## Computed formation energy and volume per atom for crystals of space group Pm-3

I've put the formation energy and volume per atom of 10 crystals of space group Pm-3 into the table below. The figures come from PET-OMAD-S calculations run in UPET. The mean atomic masses come straight from the chemical formulae rather than from the calculations.

```
crystal  mean atomic mass (u)  formation energy (eV/atom)  volume per atom (Å³)
Na7W                    43.10                      0.8967                27.937
Nb6AlSb                 88.27                     -0.2569                17.551
Nb6GaSb                 93.61                     -0.2619                17.441
Nb6InSn                 98.87                     -0.1087                18.203
Nb6GaPt                102.78                     -0.3317                16.858
Nb6SnPb                110.42                     -0.0692                18.445
Nb6BiSb                111.02                     -0.1794                18.348
Mo6SnPb                112.70                      0.2157                16.504
NbW7                   172.47                      0.1349                16.182
W7Mo                   172.85                      0.1151                15.895
```

The volume per atom is largest for Na7W, at 27.937 Å³, and smallest for W7Mo, at 15.895 Å³. There is a general tendency for the mean atomic mass to be lower where the volume per atom is larger. Take Nb6SnPb and Nb6AlSb, which do not fit: the volume per atom of Nb6SnPb is larger (18.445 Å³, against 17.551 Å³ for Nb6AlSb), whilst its mean atomic mass is higher (110.42 u, against 88.27 u). Nb6BiSb is another exception: its volume per atom is larger than that of Nb6GaSb (18.348 Å³ against 17.441 Å³), yet its mean atomic mass is higher (111.02 u against 93.61 u). Mo6SnPb and NbW7 have almost the same volume per atom (16.504 Å³ and 16.182 Å³), but their mean atomic mass differs clearly (112.70 u against 172.47 u).